For 9 crystals that contain phosphorus, I calculated the density and mean nearest-neighbour distance with SevenNet-0+D3(BJ), using SevenNet. The values are collected below. For clarity, the mean atomic mass is derived from the formula and is not a calculated result.

```
crystal	density (g/cm³)	mean atomic mass (u)	mean nearest-neighbour distance (Å)
NaPH4O5 (P2_1/m)	2.18	12.54	1.274
AlB7P8 (Pmm2)	2.21	21.90	1.881
ZnP2O6 (C2/c)	3.57	24.81	1.580
BaSnP2O8 (C2/m)	4.31	37.16	1.689
Al5InAs3P3 (P1)	3.53	47.28	2.395
ZnBeGeSnP4 (I-4)	4.16	48.70	2.238
InCuP2Se6 (P-31c)	5.28	71.41	2.318
NbInP2Br2 (Pm)	4.95	71.58	2.508
In2AsP (Pmn2_1)	5.20	83.88	2.566
```

The density and the mean atomic mass broadly rise together. Crystals with a higher density mostly also have a higher mean atomic mass. One departure from the trend: ZnP2O6 has a higher density than Al5InAs3P3 (3.57 g/cm³ versus 3.53 g/cm³), while its mean atomic mass is lower (24.81 u versus 47.28 u). Averaged over the 4 crystals that contain indium, the density is 4.74 g/cm³. For the rest of the table the mean is 3.29 g/cm³.